# Computed volume per atom, band gap and density for crystals with the rock-salt structure

For 6 crystals with the rock-salt structure, the volume per atom, band gap and density given here were obtained from PBE+D3(BJ) calculations carried out with the unnamed code. The mean atomic mass needs no calculation of the crystal and is obtained from the formula alone.

```
crystal  volume per atom (Å³)  band gap (eV)  density (g/cm³)  mean atomic mass (u)
TaN                     10.54            0.0             15.4                    97
HfN                     11.53            0.0             13.9                    96
ZrC                     12.76            0.0              6.7                    52
ZrB                     14.36            0.0              5.9                    51
TiN                      9.30            0.0              5.5                    31
KBr                     35.36            4.5              2.8                    60
```

There is a general tendency for the volume per atom to be larger in crystals whose band gap is larger.